This table records the electron affinity and ionisation energy calculated for 13 films that contain nitrogen. The unnamed code was used with r2SCAN throughout. The calculations used structures previously relaxed with PBEsol.

| crystal | crystal structure | film | electron affinity (eV) | ionisation energy (eV) |
|---|---|---|---|---|
| GaN(10-10) | wurtzite | 13.8 Å | 3.9 | 5.89 |
| Ga3AlN4(010) | Cm | 4.7 Å | 3.9 | 5.75 |
| AlGa4N5(10-10) | – | 14 Å, Al at the surface | 3.4 | 5.64 |
| AlGa3In2N6(10-10) | P31m | 14.8 Å | 4.0 | 5.59 |
| Si2Ge2SnPbN8(100) | – | 14 Å, Pb at the surface | 5.4 | 5.40 |
| Sn3N4(0001) | P6_3/m | 6.9 Å | 5.0 | 5.39 |
| GaIn3N4(11-20) | R3m | 8.6 Å | 4.7 | 5.35 |
| SiGeSnN4(100) | – | 14 Å, Sn at the surface | 4.9 | 5.03 |
| In2AsN(11-20) | R3m | 7.7 Å | 4.5 | 5.00 |
| ScAl2InN4(11-20) | P3m1 | 5.0 Å | 3.3 | 4.88 |
| HfSi2Ge2SnN8(100) | – | 14 Å, Hf at the surface | 4.3 | 4.35 |
| BeInN(001) | Cmce | 7.5 Å | 4.3 | 4.35 |
| SrTaNO2(010) | Pmc2_1 | 5.7 Å | 0.7 | 3.79 |

Of the crystals in the table, GaN(10-10) had the highest ionisation energy, at 5.89 eV, and SrTaNO2(010) the lowest, at 3.79 eV. No clear relation between the electron affinity and the ionisation energy was seen in this table. The 5 crystals that contain gallium had a mean ionisation energy of 5.64 eV, the others one of 4.77 eV.